### Minimum direct gaps of crystals of four elements

These are calculated values, not measured ones: minimum direct gaps for 14 crystals of four elements, computed with LDA using CP2K 2026.2. Before these calculations, the structures had been relaxed with rVV10. The mean atomic mass follows from the formula alone and was not computed.

| crystal | mean atomic mass (u) | minimum direct gap (eV) |
|---|---|---|
| Al4B4PN7 (Pm) | 17.51 | 1.023 |
| GaB3P2N2 (Pmm2) | 24.01 | 1.395 |
| AlGa2B2N5 (Imm2) | 25.81 | 2.866 |
| ScGaBN3 (Amm2) | 27.92 | 1.290 |
| GaInBN3 (Amm2) | 39.56 | 0.483 |
| ScGe2SbS5 (P3m1) | 52.48 | 0.814 |
| ScGe2SbSe5 (P3m1) | 78.54 | 0.647 |
| Ge6Sn2Te3Se5 (Pm) | 90.68 | 0.536 |
| Ge4Sn4Te9S3 (P1) | 100.50 | 0.405 |
| ScGe2SbTe5 (P3m1) | 105.55 | 0.436 |
| GeSnSb4Te8 (R-3m) | 121.37 | 0.179 |
| Sn2Pb6Te3Se5 (Pm) | 141.14 | 0.212 |
| InGeBi3Te7 (P3m1) | 142.30 | 0.482 |
| GeSnBi4Te8 (P-1) | 146.29 | 0.391 |

AlGa2B2N5 has the largest minimum direct gap in the table at 2.866 eV, and GeSnSb4Te8 the smallest minimum direct gap at 0.179 eV. There is a tendency for the mean atomic mass to be lower where the minimum direct gap is larger. An exception to this is AlGa2B2N5 compared with Al4B4PN7. Its minimum direct gap is larger (2.866 eV against 1.023 eV), and still its mean atomic mass (25.81 u) is higher than that of Al4B4PN7 (17.51 u). Compare GaInBN3 and InGeBi3Te7: almost equal in minimum direct gap (0.483 eV vs. 0.482 eV), yet the mean atomic mass differs clearly (39.56 u vs. 142.30 u). The mean minimum direct gap is 1.508 eV among the 4 crystals that contain gallium and 0.512 eV among the others. For ScGe2SbS5 0.814 eV, ScGe2SbSe5 0.647 eV, ScGe2SbTe5 0.436 eV, where only one element moves down the group, the minimum direct gap goes down each time.